### Table of electron affinity and minimum direct gap for films that contain oxygen

For 8 films that contain oxygen, we calculated the electron affinity and minimum direct gap with r2SCAN+D3(BJ), using VASP 6.6.1. The results are collected in the table. For the structure relaxation, r2SCAN was used, which is not the method behind the values shown here.

```
crystal        crystal structure    film  electron affinity (eV)  minimum direct gap (eV)
BaSrO2(11-20)              P-6m2   9.1 Å                    0.87                      1.3
CdO(001)               rock salt   7.1 Å                    4.72                      1.6
GeO2(001)               P4_12_12   5.4 Å                    5.61                      2.8
NaHO(010)                 P2_1/m   5.1 Å                    1.35                      3.1
SiGeO4(001)              P-42_1m   5.6 Å                    4.70                      3.9
SiO2(0001)                P3_221  10.9 Å                    4.24                      4.5
Li2SiO3(110)              Cmc2_1   4.7 Å                    1.38                      4.5
KClO3(010)                P2_1/m  11.2 Å                    1.27                      5.8
```

No clear connection between the electron affinity and the minimum direct gap can be seen in this table. Of all crystals in the table, GeO2(001) has the largest electron affinity (5.61 eV), and BaSrO2(11-20) has the smallest electron affinity (0.87 eV).